## Results for films that contain aluminium: electron affinity, ionisation energy and minimum direct gap

Here we summarize HSE06@PBE calculations in GPAW 26.7.0 of the electron affinity, ionisation energy and minimum direct gap for 12 films that contain aluminium. All calculations start from structures relaxed with PBE.

```json
[
  {"crystal": "AlGaTeO6(100)", "crystal structure": "P-42_1m", "film": "6.9 Å", "electron affinity (eV)": 6.342, "ionisation energy (eV)": 9.1, "minimum direct gap (eV)": 2.81},
  {"crystal": "LiAlO2(001)", "crystal structure": "P4_12_12", "film": "9.4 Å", "electron affinity (eV)": 2.191, "ionisation energy (eV)": 7.6, "minimum direct gap (eV)": 5.45},
  {"crystal": "AlGaS3(100)", "crystal structure": "C2/m", "film": "22.7 Å", "electron affinity (eV)": 4.332, "ionisation energy (eV)": 6.8, "minimum direct gap (eV)": 2.44},
  {"crystal": "GaAlN2(100)", "crystal structure": "Pca2_1", "film": "13.7 Å", "electron affinity (eV)": 3.184, "ionisation energy (eV)": 6.5, "minimum direct gap (eV)": 3.47},
  {"crystal": "AlP(110)", "crystal structure": "zinc blende", "film": "17.5 Å", "electron affinity (eV)": 4.288, "ionisation energy (eV)": 6.2, "minimum direct gap (eV)": 2.33},
  {"crystal": "InAlN2(100)", "crystal structure": "Pna2_1", "film": "14.4 Å", "electron affinity (eV)": 4.096, "ionisation energy (eV)": 6.1, "minimum direct gap (eV)": 2.17},
  {"crystal": "AlIn2N3(100)", "crystal structure": "Cmc2_1", "film": "15.4 Å", "electron affinity (eV)": 4.249, "ionisation energy (eV)": 6.0, "minimum direct gap (eV)": 1.78},
  {"crystal": "AlN(10-10)", "crystal structure": "P6_3/mmc", "film": "8.6 Å", "electron affinity (eV)": 2.711, "ionisation energy (eV)": 5.6, "minimum direct gap (eV)": 2.88},
  {"crystal": "Al3SbAs2(11-20)", "crystal structure": "P3m1", "film": "8.3 Å", "electron affinity (eV)": 3.913, "ionisation energy (eV)": 5.4, "minimum direct gap (eV)": 1.83},
  {"crystal": "InAlSb2(11-20)", "crystal structure": "R3m", "film": "4.5 Å", "electron affinity (eV)": 3.528, "ionisation energy (eV)": 5.3, "minimum direct gap (eV)": 1.90},
  {"crystal": "AlSb(110)", "crystal structure": "zinc blende", "film": "19.8 Å", "electron affinity (eV)": 3.867, "ionisation energy (eV)": 5.1, "minimum direct gap (eV)": 1.87},
  {"crystal": "Al5Ga5In5Sb6As9(010)", "crystal structure": "–", "film": "10 Å, Sb at the surface", "electron affinity (eV)": 3.831, "ionisation energy (eV)": 4.7, "minimum direct gap (eV)": 1.05}
]
```

Crystals with a higher ionisation energy mostly have a larger minimum direct gap as well, though the trend is not strict. Compare AlP(110) and AlN(10-10). The ionisation energy is higher for AlP(110) (6.2 eV against 5.6 eV), but the minimum direct gap of AlP(110) is smaller (2.33 eV against 2.88 eV), contrary to the trend. In this table, LiAlO2(001) has the largest minimum direct gap, at 5.45 eV, and Al5Ga5In5Sb6As9(010) the smallest, at 1.05 eV.